The following table collects Fermi velocity and density of states near the Fermi level for 10 crystals that contain silicon. These are calculated values, obtained with LDA using Elk. Before these calculations, the structures had been relaxed with another method, PBE. The mean atomic mass in the table is not a result of the calculations. It follows directly from the formula.

| crystal | structure | mean Fermi velocity (×10⁵ m/s) | DOS within 0.2 eV of the Fermi level (states/eV per atom) | mean atomic mass (u) |
|---|---|---|---|---|
| IrSi | CsCl type | 3.303 | 1.16 | 110 |
| V2SiC | P4/mmm | 3.521 | 0.76 | 35 |
| Nb2SiC | P4/mmm | 5.612 | 0.53 | 56 |
| Ta2SiC | P4/mmm | 6.595 | 0.47 | 100 |
| Ni2HgSi | P4/mmm | 6.065 | 0.35 | 87 |
| NiSi2 | fluorite | 7.005 | 0.30 | 38 |
| NiSi | Pmmn | 5.789 | 0.29 | 43 |
| SiSn | R-3m | 4.437 | 0.23 | 73 |
| Hf2SiC | P4/mmm | 4.475 | 0.17 | 99 |
| MoSiGe | I4mm | 4.211 | 0.15 | 66 |

For these crystals the Fermi velocity does not follow the density of states near the Fermi level in any clear way. The Fermi velocity of NiSi2, 7.005 ×10⁵ m/s, is the highest in the table, while that of IrSi, 3.303 ×10⁵ m/s, is the lowest. A clear trend appears in V2SiC 3.521 ×10⁵ m/s, Nb2SiC 5.612 ×10⁵ m/s, Ta2SiC 6.595 ×10⁵ m/s, where only one element changes down a group: the Fermi velocity increases from each crystal to the next.